This page gathers density, minimum optical phonon frequency and Young's modulus for 9 crystals of four elements. None of these numbers are measured. They come from PET-MAD-S 1.6 calculations run in UPET.

| crystal | structure | density (g/cm³) | min. optical phonon at Γ (cm⁻¹) | Young's modulus (GPa) |
|---|---|---|---|---|
| HfTi2CN2 | Immm | 8.3 | 164.22 | 403.24 |
| NbVMoSi6 | P2 | 5.6 | 182.35 | 348.42 |
| ZrTaSiGe | Pm | 9.2 | 93.67 | 207.63 |
| Sr4AlSbO8 | C2/m | 5.5 | 106.26 | 190.27 |
| Al2In2BiAs3 | Pm | 5.4 | 44.82 | 70.51 |
| MgAg2GeTe4 | I-4 | 5.4 | 28.09 | 36.11 |
| In2Ag2SeS3 | C2 | 5.1 | 17.04 | 30.84 |
| Cs2LiAlI6 | P4/mmm | 4.4 | −177.98 | 21.83 |
| CuAgHgI4 | P222 | 5.8 | 23.62 | 17.77 |

Among these crystals, NbVMoSi6 has the highest minimum optical phonon frequency (182.35 cm⁻¹) and Cs2LiAlI6 the lowest (−177.98 cm⁻¹). Crystals with a higher Young's modulus tend to have a higher minimum optical phonon frequency as well, though not in every case. Compare HfTi2CN2 with NbVMoSi6: HfTi2CN2 has a higher Young's modulus (403.24 GPa versus 348.42 GPa), and still its minimum optical phonon frequency of 164.22 cm⁻¹ is lower than the 182.35 cm⁻¹ of NbVMoSi6.

Phonon frequencies below zero in this table are imaginary frequencies written with a minus sign. Any such frequency means the structure cannot be stable in this form. Some of these crystals exist only on paper, and calculations of this kind do not show whether they can be made.